Calculated values of net spin moment per atom, degree of spin polarisation near the Fermi level and density of states near the Fermi level for 10 crystals that contain nickel are collected in the table. The calculations used PW91 in FLEUR. The crystal structures were relaxed beforehand with another method, PBE. Only the formula is needed for the mean atomic mass, so this column is not a calculated result.

| crystal | net moment per atom (μB) | degree of spin polarisation (%) | DOS within 0.2 eV of the Fermi level (states/eV per atom) | mean atomic mass (u) |
|---|---|---|---|---|
| NiPt (P4/mmm) | 0.535 | 53.76 | 1.459 | 126.89 |
| FeNiPdPt (Pmmm) | 1.169 | 57.67 | 0.854 | 104.01 |
| FeNi2Pt (P3m1) | 1.091 | 67.29 | 1.184 | 92.08 |
| FeNi2Ir (Pmm2) | 1.035 | 2.09 | 1.183 | 91.36 |
| Co2NiRu3 (P4/mmm) | 0.590 | 31.24 | 1.530 | 79.96 |
| FeNi3 (C2/m) | 1.144 | 72.91 | 1.210 | 57.98 |
| MnFeNi2 (P4/mmm) | 1.875 | 38.60 | 0.762 | 57.04 |
| Fe3Ni2 (Immm) | 1.792 | 51.71 | 0.865 | 56.98 |
| Fe2Ni (I4/mmm) | 1.867 | 34.13 | 0.804 | 56.79 |
| Mn2Ni2N (Cmmm) | 1.235 | 26.54 | 0.739 | 48.25 |

Looking at the net spin moment per atom alone, the range runs from 0.535 μB for NiPt to 1.875 μB for MnFeNi2. On the whole, the crystals with a higher density of states near the Fermi level are those with a smaller net spin moment per atom, with some exceptions. Compare FeNi3 with FeNi2Ir: FeNi3 has the higher density of states near the Fermi level, 1.210 states/eV per atom against 1.183 states/eV per atom, and still its net spin moment per atom (1.144 μB) is larger than that of FeNi2Ir (1.035 μB). The same kind of exception occurs for Fe2Ni against Mn2Ni2N. With 0.804 states/eV per atom, Fe2Ni has the higher density of states near the Fermi level of the two (0.739 states/eV per atom for Mn2Ni2N), while its net spin moment per atom of 1.867 μB is larger than the 1.235 μB of Mn2Ni2N.